Below you will find 7 crystals that contain oxygen, each with its extinction coefficient at 193 nm, reflectance at 589 nm and refractive index at 193 nm as calculated in VASP 6.6.1 with r2SCAN (shifted to the r2SCANh gap).

```
crystal           extinction coefficient at 193 nm  reflectance at 589 nm (%)  refractive index at 193 nm
Ba2SnO4 (I4/mmm)                              0.43                         11                         2.4
ZnGeO3 (R3c)                                  0.31                         11                         2.2
ZnSiO3 (R3c)                                  0.06                          9                         2.1
LiVO3 (R-3)                                   0.80                         18                         1.9
VAgO3 (R-3)                                   1.38                         25                         1.7
VAuO3 (R-3)                                   1.42                         38                         1.5
VCuO3 (R-3)                                   1.26                         55                         1.1
```

VCuO3 has the highest reflectance at 589 nm in the table, at 55 %. The lowest reflectance at 589 nm belongs to ZnSiO3, at 9 %. There is a tendency for a higher refractive index at 193 nm to go with a lower reflectance at 589 nm. It is a tendency, not a strict rule. Compare Ba2SnO4 with ZnSiO3: the refractive index at 193 nm is 2.4 for Ba2SnO4 and 2.1 for ZnSiO3, so Ba2SnO4 has the higher refractive index at 193 nm. Even so, its reflectance at 589 nm of 11 % is higher than the 9 % of ZnSiO3. If you separate out the 4 crystals that contain vanadium, their mean reflectance at 589 nm is 34 %, compared with 10 % for the rest. Look at VCuO3 55 %, VAgO3 25 %, VAuO3 38 %, where just one element goes down the periodic table within its group. The reflectance at 589 nm does not move in one direction along the series.